The data cover 6 crystals of space group Imm2 that contain arsenic. Their band gaps were computed in CP2K at the PBE level. These calculations start from structures relaxed with LDA. Unlike the other columns, the mean atomic mass is fixed by the formula.

| crystal | band gap (eV) | mean atomic mass (u) |
|---|---|---|
| TaNbAsP | 0.0 | 94.94 |
| NbMoAs2 | 0.0 | 84.67 |
| Ga2InAs3 | 0.2 | 79.84 |
| GaIn2AsP2 | 0.7 | 72.71 |
| AlIn2AsP2 | 1.2 | 65.58 |
| In2BAsP2 | 0.3 | 62.89 |

A larger band gap tends to go with a lower mean atomic mass. The rule does not hold for every pair. Against the trend, the mean atomic mass of GaIn2AsP2 is higher than that of In2BAsP2, at 72.71 u against 62.89 u. This holds although the band gap of GaIn2AsP2 is larger, at 0.7 eV against 0.3 eV.

Band gaps calculated with PBE are usually smaller than measured ones. Calculations of this kind do not show whether all of these crystals can be made. Some of them exist only on paper.